# Values of volume per atom and effective electron mass in crystals of space group P4/nmm

Here we report calculated volume per atom and effective electron mass for 10 crystals of space group P4/nmm. All values come from PBEsol calculations run in VASP.

\begin{tabular}{lrr}
\hline
crystal & volume per atom (Å³) & electron mass (mₑ) \\
\hline
BaSrF4 & 17.566 & 0.50 \\
CsMgBi & 37.386 & 0.08 \\
KNaSe & 31.011 & 0.27 \\
CsCuCl2 & 26.316 & 0.31 \\
LaCuSeO & 17.428 & 0.55 \\
ZrSO & 13.438 & 0.40 \\
LaCuSO & 16.233 & 0.61 \\
SrAgSBr & 24.776 & 0.33 \\
BaSrScTaO6 & 13.523 & 0.54 \\
RbMgSb & 33.291 & 0.28 \\
\hline
\end{tabular}

The effective electron mass and the volume per atom largely run against each other here: a larger effective electron mass usually comes with a smaller volume per atom. Compare LaCuSeO and ZrSO. LaCuSeO has the larger effective electron mass, 0.55 mₑ against 0.40 mₑ, yet the volume per atom of LaCuSeO, at 17.428 Å³, is larger than the 13.438 Å³ of ZrSO.